All effective hole mass and band gap values in the following table come from vdW-DF calculations in SIESTA. The table covers 12 crystals that contain selenium. For the structures themselves I relied on a prior relaxation with PBE+D3(BJ).

```json
[
  {"crystal": "Ga3InTe2Se2 (P3m1)", "hole mass (mₑ)": 0.140, "band gap (eV)": 0.4},
  {"crystal": "In2SeS (P-3m1)", "hole mass (mₑ)": 0.195, "band gap (eV)": 0.6},
  {"crystal": "Ga2In2Se3S (P3m1)", "hole mass (mₑ)": 0.244, "band gap (eV)": 0.7},
  {"crystal": "Ga3InSe3S (P3m1)", "hole mass (mₑ)": 0.248, "band gap (eV)": 0.8},
  {"crystal": "Ga4Se3S (P3m1)", "hole mass (mₑ)": 0.272, "band gap (eV)": 1.0},
  {"crystal": "ZrSnSeS3 (P3m1)", "hole mass (mₑ)": 0.319, "band gap (eV)": 0.5},
  {"crystal": "As2Se3 (P2_1/c)", "hole mass (mₑ)": 0.507, "band gap (eV)": 1.0},
  {"crystal": "SnSeS (Cm)", "hole mass (mₑ)": 0.744, "band gap (eV)": 0.8},
  {"crystal": "W3MoSe8 (Pmm2)", "hole mass (mₑ)": 0.844, "band gap (eV)": 0.9},
  {"crystal": "WMoSe4 (P-6m2)", "hole mass (mₑ)": 0.867, "band gap (eV)": 0.9},
  {"crystal": "MoTeSe (Cm)", "hole mass (mₑ)": 1.406, "band gap (eV)": 0.6},
  {"crystal": "Mo2TeSeS2 (Pm)", "hole mass (mₑ)": 3.394, "band gap (eV)": 0.4}
]
```

The effective hole mass ranges from 0.140 mₑ for Ga3InTe2Se2 up to 3.394 mₑ for Mo2TeSeS2. In this table, effective hole mass and band gap are not related in any clear way. A mean effective hole mass of 1.628 mₑ holds for the 4 crystals that contain molybdenum, and one of 0.334 mₑ for all others.